Properties of crystals of space group P4_2/nmc: volume per atom and density

Calculations with MACE-MPA-0 in MACE 0.3.16 supplied the volume per atom and density shown below for 11 crystals of space group P4_2/nmc. The mean atomic mass is not a calculated result but follows directly from the formula.

| crystal | volume per atom (Å³) | mean atomic mass (u) | density (g/cm³) |
|---|---|---|---|
| NaAlH4 | 13.0 | 9.00 | 1.15 |
| Li6CoO4 | 9.3 | 14.96 | 2.66 |
| TiO2 | 10.5 | 26.62 | 4.22 |
| Li6HgO4 | 10.5 | 27.84 | 4.42 |
| Cd3P2 | 24.6 | 79.84 | 5.39 |
| ZrO2 | 11.8 | 41.07 | 5.80 |
| HfS2 | 20.6 | 80.87 | 6.53 |
| SnO2 | 11.8 | 50.24 | 7.09 |
| HfSe2 | 24.0 | 112.14 | 7.74 |
| Hg3P2 | 25.6 | 132.74 | 8.62 |
| HfO2 | 11.3 | 70.16 | 10.36 |

There is a general tendency for the mean atomic mass to be higher in crystals with a larger volume per atom. Compared with Li6HgO4, NaAlH4 has the larger volume per atom (13.0 Å³ against 10.5 Å³) and yet the lower mean atomic mass (9.00 u against 27.84 u).

Splitting the table gives a mean volume per atom of 10.9 Å³ for the 6 crystals that contain oxygen and of 21.6 Å³ for all others. The volume per atom is largest for Hg3P2 and smallest for Li6CoO4, the two values being 25.6 Å³ and 9.3 Å³. For TiO2 10.5 Å³, ZrO2 11.8 Å³, HfO2 11.3 Å³, where one element moves down its group, the volume per atom shows no consistent trend.